## Crystals of space group R-3m: minimum direct gaps

Here we compare minimum direct gaps for 12 crystals of space group R-3m. The values come from calculations with TPSS, run in VASP. Each crystal structure was first relaxed with PBE, then used in these calculations. One column is different. The mean atomic mass comes from the formula, not from the calculations.

```
crystal   minimum direct gap (eV)  mean atomic mass (u)
LiAlO2                       6.36                 16.48
ScAlN2                       2.61                 24.99
AlCuO2                       2.64                 30.63
Sc4InN5                      1.47                 36.47
YGa4N5                       0.80                 43.78
Mg2AsBr                      0.96                 50.86
ZrRuN2                       0.91                 55.08
CsPt2Se3                     1.12                126.66
TlSbTe2                      0.20                145.34
Pb2TeSe                      0.70                155.24
LuTlTe2                      1.64                158.64
TlBiTe2                      0.50                167.14
```

Look at minimum direct gap and mean atomic mass side by side. A larger minimum direct gap usually comes with a lower mean atomic mass. Not every crystal fits. LuTlTe2 has a larger minimum direct gap than YGa4N5 (1.64 eV against 0.80 eV), but a higher mean atomic mass (158.64 u against 43.78 u).